Each row gives minimum direct gap and surface energy for one of 7 films that contain oxygen. The numbers were calculated with HSE06, using the unnamed code.

```
crystal           crystal structure    film  minimum direct gap (eV)  surface energy (J/m²)
RbReO4(001)                  I4_1/a  16.2 Å                     5.96                    0.1
Li3AlGa2O6(010)                  Cm   9.2 Å                     3.57                    0.8
ThZrTiO6(010)                    Cm   7.8 Å                     5.08                    1.0
Mg2ZnCdO4(11-20)               P3m1   6.7 Å                     3.03                    1.0
GaHO2(010)                     Pnma   4.5 Å                     4.76                    1.1
SrSnO3(001)                    Pnma   8.6 Å                     2.85                    1.3
SnO2(101)                    rutile   5.3 Å                     2.44                    1.5
```

The largest minimum direct gap in the table belongs to RbReO4(001), at 5.96 eV. The smallest belongs to SnO2(101), at 2.44 eV. In this table, the minimum direct gap tends to drop as the surface energy rises. Compare ThZrTiO6(010) (surface energy 1.0 J/m², minimum direct gap 5.08 eV) with Li3AlGa2O6(010) (surface energy 0.8 J/m², minimum direct gap 3.57 eV). Here the crystal with the higher surface energy has the larger minimum direct gap.